## Band gaps for a set of crystals that contain germanium

The following values of band gaps were calculated for 12 crystals that contain germanium with RPBE, using SIESTA. The crystal structures had been relaxed beforehand with PBE. The mean atomic mass in the table is taken from the chemical formula, not from the calculations.

<table>
<tr><th>crystal</th><th>structure</th><th>mean atomic mass (u)</th><th>band gap (eV)</th></tr>
<tr><td>Ge3N4</td><td>Fd-3m</td><td>39.1</td><td>1.97</td></tr>
<tr><td>Si5GeC6</td><td>P3m1</td><td>23.8</td><td>1.77</td></tr>
<tr><td>Co2PdRuGe4</td><td>Pm</td><td>77.0</td><td>0.00</td></tr>
<tr><td>HfSiGeN4</td><td>Cm</td><td>47.9</td><td>1.56</td></tr>
<tr><td>HfGeO4</td><td>I4_1/a</td><td>52.5</td><td>4.12</td></tr>
<tr><td>SiGe</td><td>P3m1</td><td>50.4</td><td>0.60</td></tr>
<tr><td>Co2PdIrGe4</td><td>Pm</td><td>88.4</td><td>0.00</td></tr>
<tr><td>Zr2HfGeS8</td><td>Pmm2</td><td>57.5</td><td>0.30</td></tr>
<tr><td>Ge2Sn</td><td>P-6m2</td><td>88.0</td><td>0.00</td></tr>
<tr><td>Si3Ge</td><td>Cm</td><td>39.2</td><td>0.41</td></tr>
<tr><td>Ge2Pb</td><td>P-6m2</td><td>117.5</td><td>0.00</td></tr>
<tr><td>NiPtGe2</td><td>Pmc2_1</td><td>99.8</td><td>0.00</td></tr>
</table>

For the 3 crystals that contain hafnium, the mean band gap is 1.99 eV. For the remaining crystals it is 0.53 eV. Where the band gap is larger, the mean atomic mass is usually lower. The tendency does not hold for HfGeO4 and Si3Ge. Although HfGeO4 has the larger band gap, 4.12 eV compared with 0.41 eV, its mean atomic mass of 52.5 u is higher than the 39.2 u of Si3Ge.